## Effective hole mass, minimum optical phonon frequency, mean nearest-neighbour distance and minimum direct gap for a set of crystals that contain indium

This table lists the effective hole mass, minimum optical phonon frequency, mean nearest-neighbour distance and minimum direct gap of 6 crystals that contain indium, which I calculated with PBEsol in the unnamed plane-wave code.

| crystal | structure | hole mass (mₑ) | min. optical phonon at Γ (cm⁻¹) | mean nearest-neighbour distance (Å) | minimum direct gap (eV) |
|---|---|---|---|---|---|
| Ga5InN6 | R3 | 0.37 | 120.5 | 1.961 | 1.34 |
| YSc2InN4 | P2/m | 0.39 | 114.2 | 2.272 | 0.70 |
| Al2InB2N5 | R3m | 0.67 | 72.6 | 1.715 | 0.97 |
| NbInPb2O6 | Amm2 | 0.69 | 46.7 | 2.032 | 2.86 |
| Ga4In3P7 | R3m | 0.18 | 35.7 | 2.393 | 0.76 |
| ScInC3N6 | R3c | 1.16 | 63.7 | 1.403 | 2.70 |

The effective hole mass and the mean nearest-neighbour distance tend to run against each other: where the effective hole mass is larger, the mean nearest-neighbour distance is mostly smaller. Against this tendency, the mean nearest-neighbour distance of YSc2InN4 (2.272 Å) is larger than that of Ga5InN6 (1.961 Å), although YSc2InN4 has a larger effective hole mass (0.39 mₑ against 0.37 mₑ). The mean nearest-neighbour distance is largest for Ga4In3P7, at 2.393 Å, and smallest for ScInC3N6, at 1.403 Å.